### Volume per atom and lattice thermal conductivity at 300 K across crystals of three elements

What the table holds is the volume per atom and lattice thermal conductivity at 300 K of 6 crystals of three elements, and every value comes from a PET-OMat-S calculation run in UPET.

| crystal | structure | volume per atom (Å³) | lattice thermal conductivity at 300 K (W/(m K)) |
|---|---|---|---|
| Li2ZrN2 | P-3m1 | 10.248 | 9.9 |
| CaAs2O6 | P-31m | 11.992 | 12.3 |
| Al3BP4 | P-43m | 18.345 | 69.4 |
| AlBAs2 | R3m | 18.735 | 53.5 |
| Al2In3P5 | I-4m2 | 24.019 | 24.7 |
| KZnAs | P6_3/mmc | 27.422 | 3.4 |

Here the lattice thermal conductivity at 300 K doesn't say much about the volume per atom, and the two don't line up in any clear way. If we look down the volume per atom column, KZnAs has the largest volume per atom, 27.422 Å³, while Li2ZrN2 has the smallest volume per atom, 10.248 Å³.